### Oxygen interstitials: defect formation energy and density of states near the Fermi level

The table lists defect formation energy and density of states near the Fermi level for 14 oxygen interstitials, calculated with PBEsol in VASP 6.6.1.

\begin{tabular}{lrrrr}
\hline
crystal & crystal structure & defect & defect formation energy (eV) & DOS within 0.4 eV of the Fermi level (states/eV per atom) \\
\hline
Rh & fcc & O interstitial, cell of 28 atoms & 1.760 & 1.3 \\
Zr3ZnCu2 & Fd-3m & O interstitial, cell of 25 atoms & -6.407 & 0.9 \\
K & fcc & O interstitial, cell of 28 atoms & -3.266 & 0.7 \\
TiGa & P4/mmm & O interstitial, cell of 33 atoms & -2.828 & 0.7 \\
Zr3O & P6\_322 & O interstitial, cell of 25 atoms & 0.341 & 0.6 \\
Ti7WN8 & P-3m1 & O interstitial, cell of 33 atoms & 1.353 & 0.5 \\
Cr2CuS4 & spinel & O interstitial, cell of 29 atoms & -0.175 & 0.4 \\
ZnAl6Pd & Pmmm & O interstitial, cell of 33 atoms & -3.516 & 0.3 \\
Na6HgSb & P-6m2 & O interstitial, cell of 25 atoms & -3.644 & 0.3 \\
ScTaC2 & R-3m & O interstitial, cell of 29 atoms & 0.414 & 0.2 \\
InBAs2 & P3m1 & O interstitial, cell of 37 atoms & -1.471 & 0.2 \\
Al2PN & R-3m & O interstitial, cell of 29 atoms & -2.840 & 0.2 \\
SiGe2Pb & P-4m2 & O interstitial, cell of 33 atoms & -2.603 & 0.1 \\
Ga5Sb4As & R3m & O interstitial, cell of 31 atoms & -1.633 & 0.0 \\
\hline
\end{tabular}

Defect formation energy is highest for the O interstitial in Rh (1.760 eV) and lowest for the O interstitial in Zr3ZnCu2 (-6.407 eV). In this set, defect formation energy does not follow density of states near the Fermi level in any clear way.

The defect energies are for neutral defects, with atoms exchanged with the pure elements.